This table contains calculated values of minimum direct gap, mean nearest-neighbour distance and surface energy for 18 films with (11-20) faces. The calculations used r2SCAN and were carried out in the unnamed plane-wave code.

| crystal | crystal structure | film | minimum direct gap (eV) | mean nearest-neighbour distance (Å) | surface energy (J/m²) |
|---|---|---|---|---|---|
| InN(11-20) | wurtzite | 10.7 Å | 0.577 | 2.12 | 1.526 |
| AlGaPN(11-20) | R3m | 10.3 Å | 0.581 | 1.94 | 0.326 |
| K4ZnP2(11-20) | R-3m | 8.5 Å | 0.619 | 2.76 | 0.361 |
| CoAgO2(11-20) | R-3m | 5.7 Å | 0.680 | 1.90 | 1.642 |
| ZnCdO2(11-20) | P3m1 | 16.8 Å | 0.778 | 2.00 | 0.776 |
| BaAgP(11-20) | P6_3/mmc | 8.9 Å | 0.846 | 2.72 | 0.803 |
| In2PN(11-20) | P3m1 | 7.8 Å | 0.859 | 2.21 | 0.486 |
| AlGaAsN(11-20) | P3m1 | 7.2 Å | 0.868 | 1.99 | 0.130 |
| Cs2O(11-20) | R-3m | 4.1 Å | 1.056 | 2.64 | 0.163 |
| ScGaCu2O4(11-20) | P-3m1 | 4.6 Å | 1.136 | 1.85 | 1.202 |
| Ga2In3As5(11-20) | R3m | 8.4 Å | 1.311 | 2.51 | 0.549 |
| AlInP2(11-20) | P3m1 | 6.0 Å | 1.636 | 2.38 | 0.800 |
| Ga5As2P3(11-20) | R3m | 7.9 Å | 1.893 | 2.35 | 0.799 |
| In3P2N(11-20) | P3m1 | 3.9 Å | 1.961 | 2.28 | 0.485 |
| CsIBr2(11-20) | R-3m | 16.1 Å | 2.212 | 2.98 | 0.086 |
| MgAlInO4(11-20) | R3m | 8.3 Å | 2.453 | 1.91 | 1.399 |
| MgO(11-20) | wurtzite | 13.2 Å | 3.834 | 1.94 | 1.553 |
| Al2O3(11-20) | R3m | 6.0 Å | 4.848 | 1.77 | 1.292 |

Minimum direct gap and mean nearest-neighbour distance do not follow each other in any evident way here. The largest value of minimum direct gap is found for Al2O3(11-20), the smallest for InN(11-20). The two values are 4.848 eV and 0.577 eV.